Calculated volume per atom, density and band gap of crystals that contain fluorine

For each of 10 crystals that contain fluorine, the table gives the volume per atom, density and band gap as calculated with PBE in VASP 6.6.1.

| crystal | structure | volume per atom (Å³) | density (g/cm³) | band gap (eV) |
|---|---|---|---|---|
| LuNbN2F2 | P-4m2 | 12.149 | 7.61 | 1.8 |
| CdHgAsF | R3m | 26.835 | 6.30 | 0.0 |
| NbSb2O7F | Cmmm | 12.458 | 5.66 | 0.0 |
| Sr2Ti2Sb2OF2 | I4/mmm | 20.081 | 5.22 | 0.0 |
| Cs2ZrBr2F4 | P4/mmm | 27.780 | 3.94 | 0.0 |
| CrSnF6 | R-3 | 15.925 | 3.71 | 0.0 |
| BaMgCl2F2 | R-3m | 23.026 | 3.25 | 2.6 |
| Na5LiF6 | P-3m1 | 12.172 | 2.68 | 6.2 |
| Na2LiF3 | P-3m1 | 11.389 | 2.67 | 6.6 |
| NaBe2BO3F2 | R32 | 11.134 | 2.28 | 5.6 |

For the 3 members that contain sodium, the mean band gap is 6.1 eV. For all other members it is 0.6 eV. The table shows a broad inverse relation between band gap and density: a larger band gap usually accompanies a lower density. A deviation: LuNbN2F2 has band gap 1.8 eV and density 7.61 g/cm³, while Sr2Ti2Sb2OF2 has band gap 0.0 eV and density 5.22 g/cm³. Although the band gap of LuNbN2F2 is larger, its density is higher.